# Computed band gap, shear modulus and bulk modulus for crystals of three elements

The table below lists the band gap, shear modulus and bulk modulus of 9 crystals of three elements, calculated with revPBE+D3 in SIESTA.

| crystal | structure | band gap (eV) | shear modulus (GPa) | bulk modulus (GPa) |
|---|---|---|---|---|
| GaIn2As3 | I-4m2 | 0.00 | 28 | 57 |
| Al5BiP4 | I-4 | 1.27 | 43 | 77 |
| Cd3SeS2 | Imm2 | 1.14 | 12 | 55 |
| GaIn2Sb3 | I-4m2 | 0.00 | 23 | 45 |
| Na9SbP2 | Immm | 0.61 | 12 | 20 |
| MgSiAs2 | I-42d | 1.29 | 26 | 63 |
| Sr2CaO3 | P-3m1 | 3.41 | 63 | 91 |
| MgSiN2 | I-42d | 3.57 | 100 | 175 |
| Zn2CdTe3 | C222_1 | 1.21 | 16 | 47 |

In most cases, a crystal with a higher bulk modulus than another also has the larger band gap of the two. Against this tendency, the band gap of GaIn2As3 is smaller than that of Zn2CdTe3, 0.00 eV as opposed to 1.21 eV, even though GaIn2As3 has the higher bulk modulus of the two (57 GPa as opposed to 47 GPa).